We report change in volume per atom and distance to the site's neighbours of 6 bismuth-doped crystals that contain oxygen, all computed with r2SCAN using GPAW 26.7.0.

```
crystal    crystal structure                      defect  change in volume (%)  mean distance to neighbours (Å)
MgCr2O4             I4_1/amd  Bi-doped, cell of 28 atoms                   5.7                             2.18
Ti3NbO8                 Pmm2  Bi-doped, cell of 24 atoms                   0.7                             2.25
Ba2HfTiO6              Fm-3m  Bi-doped, cell of 40 atoms                   3.8                             2.15
ZrGeO4                Pmn2_1  Bi-doped, cell of 24 atoms                   2.4                             2.19
SnSiO4               P-42_1m  Bi-doped, cell of 24 atoms                   3.5                             2.16
Zr3SiO8                 Cmmm  Bi-doped, cell of 24 atoms                   2.2                             2.22
```

A larger distance to the site's neighbours tends to go with a smaller change in volume per atom. The trend does not hold for Bi-doped MgCr2O4 and Bi-doped Ba2HfTiO6: with a larger distance to the site's neighbours (2.18 Å against 2.15 Å), Bi-doped MgCr2O4 has a larger change in volume per atom (5.7 % against 3.8 %). Bi-doped MgCr2O4 has the largest change in volume per atom (5.7 %), Bi-doped Ti3NbO8 the smallest (0.7 %).